Values of minimum direct gaps for crystals that contain zinc

The table below lists the minimum direct gaps of 12 crystals that contain zinc, calculated with r2SCAN in GPAW. The crystal structures were relaxed beforehand with PBE. Values of the mean atomic mass come from the chemical formula alone and are not outputs of the calculations.

| crystal | structure | mean atomic mass (u) | minimum direct gap (eV) |
|---|---|---|---|
| ZnBeO2 | P3m1 | 26.6 | 2.68 |
| MgZnO2 | P-4m2 | 30.4 | 2.42 |
| ZnS | P6_422 | 48.7 | 2.14 |
| MgZn3O4 | Amm2 | 35.6 | 1.70 |
| MgZn2O3 | P3m1 | 33.8 | 1.69 |
| Mg3Zn2CdTe6 | Pm | 90.1 | 1.69 |
| ZnCd2SeS2 | P3m1 | 72.2 | 1.48 |
| Zn4TeSe3 | Cm | 78.3 | 1.31 |
| ZnCdTe2 | P3m1 | 108.2 | 1.12 |
| ZnCdSe2 | R3m | 83.9 | 1.09 |
| Zn6TeSe4S | P3m1 | 72.3 | 0.83 |
| Zn2Hg2SeS3 | Pmm2 | 88.4 | 0.70 |

The largest minimum direct gap belongs to ZnBeO2 (2.68 eV), the smallest to Zn2Hg2SeS3 (0.70 eV). In most cases, a crystal with a larger minimum direct gap than another has the lower mean atomic mass of the two. Compared with Zn6TeSe4S, Mg3Zn2CdTe6 has a larger minimum direct gap (1.69 eV versus 0.83 eV) but a higher mean atomic mass (90.1 u versus 72.3 u), contrary to the general pattern. Similarly, ZnS has a larger minimum direct gap than MgZn2O3 (2.14 eV and 1.69 eV, respectively), whereas its mean atomic mass is higher, at 48.7 u against 33.8 u for MgZn2O3. Separating the 5 crystals that contain selenium from the rest gives mean minimum direct gap values of 1.08 eV and 1.92 eV respectively. With almost equal minimum direct gap values of 1.70 eV and 1.69 eV, MgZn3O4 and Mg3Zn2CdTe6 nevertheless show distinctly different mean atomic mass values, 35.6 u and 90.1 u.